For this report, the Young's modulus, elastic constant C11 and elastic constant C12 of 9 crystals of space group P-3m1 that contain platinum were calculated with PBE using the unnamed code, and the results are collected in the following table.

```
crystal	Young's modulus (GPa)	C11 (GPa)	C12 (GPa)
Fe2Ni9Pt	241.3	349.05	136.1
NiCu3Pt2	196.2	332.49	130.2
NiPtSn2	122.3	157.46	100.6
PdPtSn2	94.8	141.97	105.7
CuPtSn2	87.5	122.04	83.6
AuPtSn2	69.9	116.93	79.9
AgPtSn2	62.5	101.66	73.3
Cs4PtIrF12	16.6	33.43	14.7
Cs4PtRhF12	16.6	34.03	14.3
```

The series CuPtSn2 87.5 GPa, AgPtSn2 62.5 GPa, AuPtSn2 69.9 GPa shows no steady trend in Young's modulus as one element is replaced by the next one down its group. The elastic constant C11 and the Young's modulus appear to be linked, since a higher elastic constant C11 generally comes with a higher Young's modulus in this set. Taking only the 3 crystals that contain nickel, the mean Young's modulus is 186.6 GPa, while for the remaining crystals it is 58.0 GPa.